### Calculated elastic constant C12, elastic constant C13 and Poisson's ratio for crystals that contain hydrogen

Here we look at 9 crystals that contain hydrogen. The table shows their elastic constant C12, elastic constant C13 and Poisson's ratio. We calculated these values with PET-OMat-S, using UPET 0.3.1.

```
crystal,C12 (GPa),C13 (GPa),Poisson's ratio
VHI (P6_3/mmc),56.07,3,0.3887
Li2PdH4 (I4/mmm),4.49,6,0.2776
K2LiFeH6 (P4/mmm),8.92,15,0.1379
Li4GaH4 (I4/m),13.18,17,0.1177
CaGa2H2 (P-3m1),40.11,21,0.2273
Ga2PbH2 (P-3m1),50.14,27,0.3850
LiAu2H6 (P321),35.87,29,0.2789
MgH2 (rutile),34.24,30,0.2240
ZrV2H4 (I4_1/a),138.09,114,0.3280
```

Which crystal has the highest Poisson's ratio? The answer is VHI, with 0.3887. The lowest Poisson's ratio is found for Li4GaH4, with 0.1177. A pattern appears when we sort by elastic constant C12. As the elastic constant C12 becomes higher, the Poisson's ratio mostly becomes higher. Some crystals may break the pattern. Here is one exception. The elastic constant C12 of Li4GaH4 is 13.18 GPa, and that of Li2PdH4 is 4.49 GPa. So Li4GaH4 has the higher elastic constant C12. But the Poisson's ratio of Li4GaH4 is lower: 0.1177, compared with 0.2776 for Li2PdH4. Let us compare averages. The 4 crystals that contain lithium have a mean Poisson's ratio of 0.2030. The rest have a mean Poisson's ratio of 0.3106.